For 15 crystals that contain selenium I ran HSE06 calculations in the unnamed plane-wave code. The table shows the resulting mean nearest-neighbour distance, formation energy, band gap and density.

```
crystal              mean nearest-neighbour distance (Å)  formation energy (eV/atom)  band gap (eV)  density (g/cm³)
SnSe (CsCl type)                                  3.1469                     -0.1144          0.000             6.84
GeSe (CsCl type)                                  2.9735                      0.2637          0.000             6.22
AlWSe4 (C2/m)                                     2.4444                     -0.4855          0.000             6.79
InCuSe2 (P-4m2)                                   2.4896                     -0.5945          0.735             5.62
MgAl4As4Se (R3m)                                  2.4645                     -0.7571          2.029             3.60
GeSn2TeSe3 (Cm)                                   2.7757                     -0.2167          0.000             5.89
MgCdSe2 (Cm)                                      2.5963                     -1.0891          2.463             4.43
HgPbSe2 (P-4m2)                                   2.7647                     -0.3158          0.761             6.79
Y4Cu4SeS3O4 (I4mm)                                2.3183                     -2.2037          2.597             5.66
GaCuSe2 (R-3m)                                    2.3509                     -0.3779          1.005             5.28
Cu4Se3C4SN4 (R3m)                                 1.5055                      0.1804          3.178             3.28
CdPb2SeS2 (P-3m1)                                 2.8945                     -0.5791          1.169             7.36
MgPb2SeS2 (P-3m1)                                 2.8548                     -0.8392          0.808             6.61
MgCuAgSiSe4 (I-4)                                 2.3939                     -0.6521          1.849             4.72
Cu2HgSiSe2S2 (Fmm2)                               2.2851                     -0.4703          1.361             5.67
```

Of all the entries, SnSe comes out with the largest mean nearest-neighbour distance (3.1469 Å), while the smallest mean nearest-neighbour distance belongs to Cu4Se3C4SN4 (1.5055 Å). The mean nearest-neighbour distance and the density follow each other fairly well: a larger mean nearest-neighbour distance mostly means a higher density, with some exceptions.

It doesn't hold for every pair. For MgAl4As4Se I get a mean nearest-neighbour distance of 2.4645 Å and a density of 3.60 g/cm³, for Cu2HgSiSe2S2 a mean nearest-neighbour distance of 2.2851 Å and a density of 5.67 g/cm³, so MgAl4As4Se has the larger mean nearest-neighbour distance but its density is lower. I also see this with MgCdSe2 compared to Y4Cu4SeS3O4. The mean nearest-neighbour distance of MgCdSe2 is larger, 2.5963 Å against 2.3183 Å, while its density is lower, 4.43 g/cm³ against 5.66 g/cm³.